The following table covers 7 crystals with the rock-salt structure that contain tellurium. It shows their calculated band gap and lattice parameter a, obtained with MS2 in GPAW 26.7.0.

| crystal | band gap (eV) | a (Å) |
|---|---|---|
| SrTe | 2.1 | 6.6925 |
| SnTe | 0.0 | 6.2696 |
| PdTe | 0.0 | 5.4975 |
| PbTe | 0.6 | 6.4344 |
| HgTe | 0.0 | 5.9908 |
| CaTe | 1.9 | 6.3746 |
| ZnTe | 0.0 | 5.6319 |

- The lattice parameter a and the band gap tend to move together. A crystal with a larger lattice parameter a usually has a larger band gap as well.
- Not every pair fits. Compare PbTe (lattice parameter a 6.4344 Å, band gap 0.6 eV) with CaTe (lattice parameter a 6.3746 Å, band gap 1.9 eV). The lattice parameter a is larger for PbTe, and yet the band gap is smaller.
- The largest lattice parameter a in this set belongs to SrTe, and the smallest lattice parameter a belongs to PdTe. Their values are 6.6925 Å and 5.4975 Å.